**Results for crystals of space group P-62m: lattice parameter c and density of states near the Fermi level**

Here we collect 14 crystals of space group P-62m and their lattice parameter c and density of states near the Fermi level. Every value was calculated with LDA, using CP2K 2026.2.

```json
[
  {"crystal": "Ni6Si2B", "c (Å)": 2.7826, "DOS within 0.2 eV of the Fermi level (states/eV per atom)": 0.42},
  {"crystal": "Ni6Sn2B", "c (Å)": 3.0073, "DOS within 0.2 eV of the Fermi level (states/eV per atom)": 0.46},
  {"crystal": "TiCrP", "c (Å)": 3.1757, "DOS within 0.2 eV of the Fermi level (states/eV per atom)": 0.50},
  {"crystal": "Ni6BC2", "c (Å)": 3.1942, "DOS within 0.2 eV of the Fermi level (states/eV per atom)": 0.46},
  {"crystal": "Ti6Si2Ge", "c (Å)": 3.3981, "DOS within 0.2 eV of the Fermi level (states/eV per atom)": 0.61},
  {"crystal": "Sc6NiTe2", "c (Å)": 3.6417, "DOS within 0.2 eV of the Fermi level (states/eV per atom)": 1.29},
  {"crystal": "Sc6CoTe2", "c (Å)": 3.6652, "DOS within 0.2 eV of the Fermi level (states/eV per atom)": 1.21},
  {"crystal": "Ti3Co3Si2Ge", "c (Å)": 3.6884, "DOS within 0.2 eV of the Fermi level (states/eV per atom)": 0.74},
  {"crystal": "Sc6FeTe2", "c (Å)": 3.7062, "DOS within 0.2 eV of the Fermi level (states/eV per atom)": 1.02},
  {"crystal": "ZnNiAg", "c (Å)": 3.8103, "DOS within 0.2 eV of the Fermi level (states/eV per atom)": 0.42},
  {"crystal": "LaZnNi", "c (Å)": 3.8533, "DOS within 0.2 eV of the Fermi level (states/eV per atom)": 0.67},
  {"crystal": "Sc6VTe2", "c (Å)": 3.8942, "DOS within 0.2 eV of the Fermi level (states/eV per atom)": 0.75},
  {"crystal": "YGaSn", "c (Å)": 4.1575, "DOS within 0.2 eV of the Fermi level (states/eV per atom)": 0.36},
  {"crystal": "YGaTl", "c (Å)": 4.1729, "DOS within 0.2 eV of the Fermi level (states/eV per atom)": 0.64}
]
```

The highest density of states near the Fermi level in the table belongs to Sc6NiTe2 (1.29 states/eV per atom), the lowest density of states near the Fermi level to YGaSn (0.36 states/eV per atom). In this table the density of states near the Fermi level and the lattice parameter c do not seem to be related in any clear way. Crystals that contain tellurium (4 of them) have a mean density of states near the Fermi level of 1.07 states/eV per atom, compared with 0.53 states/eV per atom for the others.